Crystals that contain oxygen compared by minimum direct gaps

I run HSEsol calculations in VASP for 17 crystals that contain oxygen, and the table shows the resulting minimum direct gaps. The geometries are those relaxed with PBE, a separate step with another method. The mean atomic mass is taken from the formula, not from the calculations.

\begin{tabular}{lrr}
\hline
crystal & minimum direct gap (eV) & mean atomic mass (u) \\
\hline
AlPO4 (P2\_1) & 7.288 & 20.33 \\
GeO2 (I-4m2) & 5.498 & 34.88 \\
La3YO6 (P3m1) & 5.458 & 60.16 \\
HfO2 (rutile) & 5.407 & 70.16 \\
ZrHfO4 (Cmmm) & 5.210 & 55.62 \\
TiO2 (P3\_121) & 4.977 & 26.62 \\
Hf3TiO8 (Amm2) & 4.347 & 59.28 \\
MgGeO3 (C2/c) & 4.344 & 28.99 \\
HfTi3O8 (P2) & 4.165 & 37.51 \\
K2GeO3 (C2/c) & 4.105 & 33.14 \\
SiGe3O8 (C2/m) & 3.677 & 31.16 \\
KYTi2O6 (P4/mmm) & 3.490 & 31.97 \\
Hf2N2O (Cc) & 3.485 & 80.20 \\
GaCuO2 (P6\_3/mmc) & 3.461 & 41.32 \\
BaTi2SnO6 (Pmm2) & 3.382 & 44.78 \\
SrAl2SnO6 (Imm2) & 2.708 & 35.63 \\
SnO2 (Pbca) & 2.528 & 50.24 \\
\hline
\end{tabular}

The minimum direct gap is largest for AlPO4, at 7.288 eV, and smallest for SnO2, at 2.528 eV. I see no clear relation between the mean atomic mass and the minimum direct gap in this table. Of the crystals in the table, 3 contain tin. Their mean minimum direct gap is 2.873 eV, against 4.637 eV for the others.